Nickel-doped crystals, density of states near the Fermi level and change in volume per atom

Computed with PBE (unnamed code): density of states near the Fermi level and change in volume per atom for 10 nickel-doped crystals.

| crystal | crystal structure | defect | DOS within 0.4 eV of the Fermi level (states/eV per atom) | change in volume (%) |
|---|---|---|---|---|
| LiZnFe2As2 | P4mm | Ni-doped, cell of 24 atoms | 0.7 | -1.84 |
| CoWP | Pnma | Ni-doped, cell of 24 atoms | 0.6 | 0.25 |
| LuRu2Si2 | I4/mmm | Ni-doped, cell of 25 atoms | 0.6 | -0.49 |
| Mn2AlB2 | Cmmm | Ni-doped, cell of 25 atoms | 0.6 | 0.34 |
| GdPd2P2 | I4/mmm | Ni-doped, cell of 25 atoms | 0.5 | -1.42 |
| ZrTi3Si4 | Cmc2_1 | Ni-doped, cell of 32 atoms | 0.5 | -0.01 |
| CrWSi2Ge2 | Amm2 | Ni-doped, cell of 36 atoms | 0.4 | 0.00 |
| Zn2Al5 | C2/m | Ni-doped, cell of 35 atoms | 0.4 | -1.67 |
| PdPt5Si3 | C2 | Ni-doped, cell of 36 atoms | 0.3 | -0.75 |
| Al4CoCu2Ir | Cmm2 | Ni-doped, cell of 32 atoms | 0.2 | 0.39 |

I see no consistent link between the change in volume per atom and the density of states near the Fermi level in these data.